This table contains 12 crystals of two elements and their net spin moment per atom and degree of spin polarisation near the Fermi level, each calculated with revPBE in FLEUR MaX-R8.1. The calculations used structures previously relaxed with PBE.

| crystal | net moment per atom (μB) | degree of spin polarisation (%) |
|---|---|---|
| Ni2Pd (CdI2 type) | 0.560 | 77.2 |
| IrRu (CsCl type) | 0.637 | 3.5 |
| ZrMn2 (cubic Laves) | 0.513 | 43.1 |
| FePd (CsCl type) | 1.710 | 83.3 |
| VO2 (P4_2/mnm) | 0.333 | 98.5 |
| CoSi (CsCl type) | 0.319 | 58.3 |
| Fe3Pt (Cu3Au type) | 2.144 | 65.1 |
| MnSi (P2_13) | 0.483 | 56.5 |
| CoCu (P-3m1) | 0.811 | 40.1 |
| Fe3Pd (Cu3Au type) | 2.140 | 75.1 |
| FeCo (CsCl type) | 2.271 | 54.2 |
| Co3Ir (Pmm2) | 1.291 | 21.9 |

The degree of spin polarisation near the Fermi level and the net spin moment per atom show no clear relation in this table. Averaged over the 3 crystals that contain palladium, the degree of spin polarisation near the Fermi level is 78.5 %, against 49.0 % for the rest. The degree of spin polarisation near the Fermi level ranges from 3.5 % for IrRu to 98.5 % for VO2.